We report the density and lattice parameter a of 10 crystals of the Cu3Au type. Every value results from a calculation with SevenNet-0 in SevenNet.

```
crystal  density (g/cm³)  a (Å)
Cu3Ge                8.6  3.705
InAg3                9.6  4.238
Au3Pt               18.7  4.114
NbZn3                7.8  3.947
ScGa3                6.0  4.119
TaAg3               11.6  4.160
Ni3Sn                9.5  3.728
LuAl3                5.7  4.206
NbAg3                9.5  4.174
FeNi3                8.7  3.535
```

With 18.7 g/cm³, Au3Pt reaches the highest density of the set. LuAl3 marks the other end with 5.7 g/cm³. In this set, the density does not follow the lattice parameter a in any evident way. Au3Pt and ScGa3 have nearly the same lattice parameter a (4.114 Å and 4.119 Å) but clearly different density (18.7 g/cm³ and 6.0 g/cm³).